Mean nearest-neighbour distance and surface energy of films that contain platinum

Calculations with PBEsol in Quantum ESPRESSO 7.5 gave the mean nearest-neighbour distance and surface energy of the 10 films that contain platinum listed here.

| crystal | crystal structure | film | mean nearest-neighbour distance (Å) | surface energy (J/m²) |
|---|---|---|---|---|
| NiPtSi2(010) | Pmc2_1 | 11.6 Å | 2.31 | 2.33 |
| Ti2NiPtGe2(11-20) | R3m | 4.1 Å | 2.35 | 2.07 |
| PtTeS(11-20) | P3m1 | 5.8 Å | 2.43 | 0.89 |
| Cu3Pt(010) | C2/m | 8.1 Å | 2.50 | 2.03 |
| HfPtSi(010) | Pnma | 3.9 Å | 2.54 | 2.30 |
| ZrPtGe(110) | half-Heusler | 8.7 Å | 2.57 | 2.11 |
| Ti2AuPt(110) | P4/mmm | 4.0 Å | 2.63 | 1.99 |
| PdPtTe4(010) | P2_1/c | 9.9 Å | 2.68 | 0.45 |
| AgPt(11-20) | R-3m | 6.9 Å | 2.68 | 1.83 |
| K4NiPt(11-20) | R-3m | 8.0 Å | 3.15 | 0.25 |

- A larger mean nearest-neighbour distance mostly went together with a lower surface energy.
- An exception was ZrPtGe(110): its mean nearest-neighbour distance of 2.57 Å was larger than the 2.43 Å of PtTeS(11-20), yet its surface energy, 2.11 J/m², was higher than that of PtTeS(11-20), 0.89 J/m².
- Of the crystals listed, K4NiPt(11-20) had the largest mean nearest-neighbour distance, 3.15 Å, and NiPtSi2(010) had the smallest mean nearest-neighbour distance, 2.31 Å.